Computed volume per atom and density of crystals of three elements

Below are volume per atom and density of 9 crystals of three elements, calculated with r2SCAN+rVV10 using VASP. Only the mean atomic mass is not calculated. It is fixed by the formula.

| crystal | structure | mean atomic mass (u) | volume per atom (Å³) | density (g/cm³) |
|---|---|---|---|---|
| CaSiH6 | R-3m | 9.28 | 8.53 | 1.8 |
| CaSiH6 | Amm2 | 9.28 | 8.08 | 1.9 |
| SrSiH6 | Amm2 | 15.22 | 9.08 | 2.8 |
| Li2TlH3 | R-3m | 36.88 | 18.88 | 3.2 |
| SiGeS4 | Cmmm | 38.16 | 18.49 | 3.4 |
| NaScTe2 | P4/mmm | 80.79 | 27.09 | 5.0 |
| Al2TlAs3 | Cmmm | 80.52 | 22.62 | 5.9 |
| BeTeO4 | P4/mmm | 33.43 | 9.11 | 6.1 |
| LaTlS2 | P4/mmm | 101.85 | 26.74 | 6.3 |

- LaTlS2 and CaSiH6 (R-3m) mark the two ends of the range in density, with 6.3 g/cm³ and 1.8 g/cm³.
- Crystals with a higher density mostly have a higher mean atomic mass as well.
- BeTeO4 and SiGeS4 go against this: BeTeO4 has the higher density of the two (6.1 g/cm³ against 3.4 g/cm³), yet its mean atomic mass is lower, 33.43 u against 38.16 u.
- The lower density of SiGeS4 comes entirely from the space its atoms occupy. Its volume per atom is 18.49 Å³, compared with 9.11 Å³ for BeTeO4, and this more than offsets its heavier atoms.
- The 4 crystals that contain hydrogen have a mean density of 2.4 g/cm³, the others one of 5.3 g/cm³.